# Films that contain tellurium, calculated electron affinity, surface energy, band gap and mean nearest-neighbour distance

Given below: electron affinity, surface energy, band gap and mean nearest-neighbour distance of 13 films that contain tellurium. All values were calculated with PBEsol, using the unnamed code.

```
crystal             crystal structure    film  electron affinity (eV)  surface energy (J/m²)  band gap (eV)  mean nearest-neighbour distance (Å)
GeSn4Te5(100)                      I4  14.7 Å                    3.89                   0.32            0.4                                 2.92
Cd4HgTe4Se(100)                  Imm2   6.8 Å                    3.94                   0.27            1.3                                 2.71
Sc2Ge2Te4Se(010)                   Cm   8.6 Å                    3.99                   0.29            0.8                                 2.70
CdHg4Te4Se(11-20)                 R3m   4.6 Å                    3.77                   0.15            1.4                                 2.69
ZnCd3HgTe5(010)                    Cm   4.5 Å                    3.43                   0.22            1.9                                 2.67
ZnCd4Te4Se(100)                 I-4m2   9.0 Å                    3.94                   0.28            1.3                                 2.67
ZnCdTe2(010)                       Cm   8.8 Å                    3.63                   0.28            1.6                                 2.64
Sb4Te3Se3(010)                   C2/m   4.2 Å                    3.73                   0.23            1.3                                 2.64
Al2CuAgTe4(100)                 I-42m  12.1 Å                    4.64                   0.79            0.4                                 2.56
Ga2GeTe(110)                    I-42d  12.6 Å                    4.07                   0.59            0.5                                 2.50
Mg2Zn3TeSe4(11-20)                R3m   4.1 Å                    3.36                   0.29            2.5                                 2.43
Zn5TeSe4(100)                   I-4m2   6.1 Å                    3.75                   0.41            1.6                                 2.42
TeO2(100)                    P4_12_12  12.1 Å                    2.88                   0.47            2.8                                 1.89
```

In most cases, the crystal with the larger band gap has the smaller electron affinity. This does not hold for Sc2Ge2Te4Se(010) and GeSn4Te5(100). The band gap of Sc2Ge2Te4Se(010), 0.8 eV, exceeds the 0.4 eV of GeSn4Te5(100), but the electron affinity of Sc2Ge2Te4Se(010) is larger: 3.99 eV against 3.89 eV. The tendency fails for CdHg4Te4Se(11-20) and Sb4Te3Se3(010) too: with 1.4 eV against 1.3 eV, CdHg4Te4Se(11-20) has the larger band gap, but with 3.77 eV against 3.73 eV, its electron affinity is larger than that of Sb4Te3Se3(010). Al2CuAgTe4(100) has the largest electron affinity in the table, 4.64 eV, and TeO2(100) the smallest, 2.88 eV.